Table of density of states near the Fermi level and Fermi velocity for crystals that contain silicon

Calculations with PBEsol in the unnamed code gave the density of states near the Fermi level and Fermi velocity listed here for 9 crystals that contain silicon.

| crystal | DOS within 0.2 eV of the Fermi level (states/eV per atom) | mean Fermi velocity (×10⁵ m/s) |
|---|---|---|
| VSiC2 (R3m) | 0.529 | 2.5 |
| MoSiC2 (R3m) | 0.396 | 3.1 |
| NbSiC2 (R3m) | 0.468 | 3.3 |
| WSiC2 (R3m) | 0.403 | 3.4 |
| NiSi2 (fluorite) | 0.298 | 6.6 |
| NiSi (P6_3/mmc) | 0.481 | 7.1 |
| CoSi2 (fluorite) | 0.342 | 7.5 |
| Si3C (R3m) | 0.220 | 7.6 |
| NiSi (rock salt) | 0.571 | 8.1 |

Sorting the crystals by Fermi velocity reveals no clear pattern in the density of states near the Fermi level. Of all entries, NiSi (rock salt) has the highest density of states near the Fermi level (0.571 states/eV per atom) and Si3C the lowest (0.220 states/eV per atom).